The table lists 11 crystals that contain potassium with their band gap, effective electron mass, formation energy and volume per atom. Every value comes from my PBEsol calculations in VASP 6.6.1.

<table>
<tr><th>crystal</th><th>structure</th><th>band gap (eV)</th><th>electron mass (mₑ)</th><th>formation energy (eV/atom)</th><th>volume per atom (Å³)</th></tr>
<tr><td>KSb</td><td>P2_1/c</td><td>0.7</td><td>0.394</td><td>-0.4160</td><td>37.5</td></tr>
<tr><td>K4Br2O</td><td>I4/mmm</td><td>1.0</td><td>0.382</td><td>-1.5348</td><td>30.8</td></tr>
<tr><td>CsKAgSbCl6</td><td>F-43m</td><td>1.1</td><td>0.348</td><td>-1.2966</td><td>29.1</td></tr>
<tr><td>CsK3Pd2Cl8</td><td>Fmmm</td><td>1.6</td><td>1.093</td><td>-1.4233</td><td>30.5</td></tr>
<tr><td>KLiI2O8</td><td>R-3m</td><td>2.0</td><td>0.544</td><td>-0.7329</td><td>16.0</td></tr>
<tr><td>KCd2BO3F2</td><td>R32</td><td>2.2</td><td>0.553</td><td>-1.9294</td><td>19.7</td></tr>
<tr><td>K3Na5S4</td><td>P-43m</td><td>2.3</td><td>0.309</td><td>-1.0223</td><td>26.9</td></tr>
<tr><td>KLaSi2O6</td><td>Pmn2_1</td><td>2.7</td><td>0.540</td><td>-2.6111</td><td>15.6</td></tr>
<tr><td>K3Li5S4</td><td>P-43m</td><td>2.7</td><td>0.372</td><td>-1.0335</td><td>22.6</td></tr>
<tr><td>K8Si3SnO12</td><td>Pm</td><td>3.0</td><td>0.493</td><td>-2.1265</td><td>14.9</td></tr>
<tr><td>KPCO</td><td>R3m</td><td>3.3</td><td>2.319</td><td>-0.5860</td><td>26.5</td></tr>
</table>

Of all the crystals here, KSb has the largest volume per atom, 37.5 Å³, and K8Si3SnO12 the smallest volume per atom, 14.9 Å³. Where the band gap is larger, the volume per atom is mostly smaller. One case that goes against this is KPCO and KLiI2O8: KPCO has the larger band gap of the two (3.3 eV against 2.0 eV), yet its volume per atom of 26.5 Å³ is larger than the 16.0 Å³ of KLiI2O8. Among the 6 crystals that contain oxygen, the mean volume per atom is 20.6 Å³, compared with 29.3 Å³ for the remaining ones.